What follows are the calculated densities of states near the Fermi level of 12 crystals of space group I4/mmm that contain nitrogen. The method was PBE, and the program was CP2K 2026.2. These calculations start from structures relaxed with PBEsol. The calculations did not produce the mean atomic mass. It follows from the formula of each crystal.

```
crystal    DOS within 0.2 eV of the Fermi level (states/eV per atom)  mean atomic mass (u)
ZrTi2N3                                                        0.380                 38.16
Ti3CN2                                                         0.344                 30.60
HfTi2CN2                                                       0.364                 52.37
Nb4N3                                                          0.402                 59.09
ZnCd2N2                                                        0.094                 63.64
Hf5C2N3                                                        0.230                 95.85
ZrNb2CN2                                                       0.394                 52.84
Ti2NbN3                                                        0.421                 38.44
ZrNb2N3                                                        0.413                 53.18
Zr3HfN4                                                        0.302                 63.52
NiPb2N2                                                        0.736                100.22
Hf2Ti2VN5                                                      0.481                 57.37
```

The density of states near the Fermi level is highest for NiPb2N2 (0.736 states/eV per atom) and lowest for ZnCd2N2 (0.094 states/eV per atom). In this table, the density of states near the Fermi level and the mean atomic mass show no clear relation.